## Crystals that contain strontium compared by band gaps

The band gaps shown here were calculated for 13 crystals that contain strontium with VASP at the SCAN level. The crystal structures had been relaxed with r2SCAN before these calculations. The mean atomic mass is not a calculated result. It follows from the chemical formula.

```
crystal,structure,mean atomic mass (u),band gap (eV)
Sr3Ca5In2Bi2,Fmm2,92.57,0.00
Sr2AlPd2,Fdd2,83.01,0.00
SrCuSb,P6_3/mmc,90.98,0.00
Sr3Hf2TaO9,P4/mmm,62.99,0.00
SrPb,P4/mmm,147.41,0.00
Sr2TaSnO6,P4/mmm,57.09,0.00
SrGeTeS6,P312,53.36,0.34
SrGeTeS6,P-31c,53.36,0.52
Sr2NbAlO6,P4/mmm,39.11,0.77
Sr3As4,Fdd2,80.36,0.84
SrAlSiH,P3m1,35.92,0.87
Sr2ZrHfO6,P4/mmm,54.09,4.00
SrAl2B2O7,R32,22.93,5.17
```

Band gap and mean atomic mass mostly change in opposite directions, with larger band gaps going along with lower mean atomic masses. The trend does not always hold. Sr3As4 has a larger band gap than SrGeTeS6 (P312) (0.84 eV against 0.34 eV), yet its mean atomic mass is higher: 80.36 u compared with 53.36 u. A further case is Sr2ZrHfO6 against Sr2NbAlO6. Although Sr2ZrHfO6 has the larger band gap (4.00 eV versus 0.77 eV), its mean atomic mass is higher, at 54.09 u compared with 39.11 u for Sr2NbAlO6.

The calculations say nothing about whether all of these crystals can be prepared. A number of them are purely hypothetical so far.